## Tabulated band gaps for crystals of space group Cmmm

Collected below are the band gaps of 7 crystals of space group Cmmm, obtained from LDA calculations carried out with VASP 6.6.1. Before these calculations, all structures were relaxed with PBE. Strictly speaking, the mean atomic mass is not an outcome of the calculations but a consequence of the composition given by the formula.

```
crystal    mean atomic mass (u)  band gap (eV)
TaMn                     117.94          0.000
Cs3RbF4                   70.02          4.868
MnFe2Ni9                  57.91          0.000
W2TeO9                    53.27          0.434
BaSrZr2O6                 50.34          3.049
TiWO4                     49.28          0.000
YNbO4                     40.97          2.196
```

In this set, knowing the mean atomic mass of a crystal says little about its band gap.